The table below holds transverse speed of sound, maximum zone-centre phonon frequency without LO shift, Young's modulus and volume per atom for 11 crystals that contain silicon. All values were calculated with PET-OMat-S using UPET 0.3.1.

| crystal | transverse speed of sound (km/s) | max. phonon at Γ, no LO shift (cm⁻¹) | Young's modulus (GPa) | volume per atom (Å³) |
|---|---|---|---|---|
| Si3As4 (P6_3/m) | 2.216 | 388.6 | 47 | 25.52 |
| Si5Pb (C2/m) | 3.108 | 482.8 | 100 | 23.33 |
| Li2La2GaSi2 (Cmc2_1) | 2.896 | 423.4 | 93 | 21.72 |
| HfSiGe (F222) | 3.050 | 317.1 | 206 | 17.09 |
| Hf2VNiSi4 (Pm) | 2.634 | 459.4 | 140 | 15.66 |
| VCoNiSi3 (R3m) | 3.606 | 366.7 | 181 | 13.22 |
| NiRuSi2 (P2_1) | 3.559 | 431.1 | 243 | 12.25 |
| Zr2SiN4 (Imma) | 3.850 | 821.3 | 206 | 11.99 |
| Hf3Si3N8 (R3) | 3.277 | 898.7 | 203 | 11.84 |
| VCoSi2 (P4/mmm) | 2.525 | 397.3 | 104 | 11.83 |
| Mn4Co2SiGe (P-4m2) | 3.577 | 333.8 | 260 | 11.48 |

Range of transverse speed of sound: from 2.216 km/s for Si3As4 to 3.850 km/s for Zr2SiN4. Where the Young's modulus is higher, the transverse speed of sound is mostly higher too. Counterexample: Young's modulus of HfSiGe is higher than that of VCoNiSi3 (206 GPa, 181 GPa), yet the transverse speed of sound of HfSiGe is lower (3.050 km/s, 3.606 km/s).

Calculations like these say nothing about whether each crystal can actually be made. Some of them exist only on paper.